Each of the 10 films that contain antimony in the table was calculated with PBE using VASP 6.6.1, and the columns give their ionisation energy and minimum direct gap. The crystal structures used here had been relaxed beforehand with PBEsol.

| crystal | crystal structure | film | ionisation energy (eV) | minimum direct gap (eV) |
|---|---|---|---|---|
| VGe2Sb(11-20) | R3m | 3.6 Å | 4.7 | 0.410 |
| AlGa2SbAs2(100) | Pmn2_1 | 8.2 Å | 4.9 | 1.039 |
| Al4GaSbAs4(11-20) | R3m | 8.2 Å | 5.1 | 1.223 |
| KSbO3(11-20) | R-3 | 10.8 Å | 6.4 | 2.401 |
| AlSb(110) | zinc blende | 10.9 Å | 4.8 | 1.168 |
| Na3SbSe4(001) | I-43m | 7.4 Å | 5.9 | 1.641 |
| AlGa4Sb5(11-20) | R3m | 8.7 Å | 4.5 | 1.016 |
| AlInSbAs(11-20) | R3m | 6.5 Å | 4.9 | 0.446 |
| Ga5Sb3As2(11-20) | R3m | 8.4 Å | 4.7 | 0.998 |
| GaInSb2(11-20) | R3m | 8.9 Å | 4.5 | 0.895 |

As a rule, though not always, a crystal with a higher ionisation energy also has a larger minimum direct gap. AlInSbAs(11-20) and AlGa4Sb5(11-20) show that the rule can fail. The ionisation energy is higher for AlInSbAs(11-20) (4.9 eV) than for AlGa4Sb5(11-20) (4.5 eV), whereas the minimum direct gap is smaller for AlInSbAs(11-20) (0.446 eV) than for AlGa4Sb5(11-20) (1.016 eV). Another case of this kind is VGe2Sb(11-20) compared with GaInSb2(11-20). Although the ionisation energy of VGe2Sb(11-20) (4.7 eV) is higher than that of GaInSb2(11-20) (4.5 eV), the minimum direct gap of VGe2Sb(11-20) (0.410 eV) is smaller than that of GaInSb2(11-20) (0.895 eV). The largest minimum direct gap in the table belongs to KSbO3(11-20) (2.401 eV), the smallest to VGe2Sb(11-20) (0.410 eV).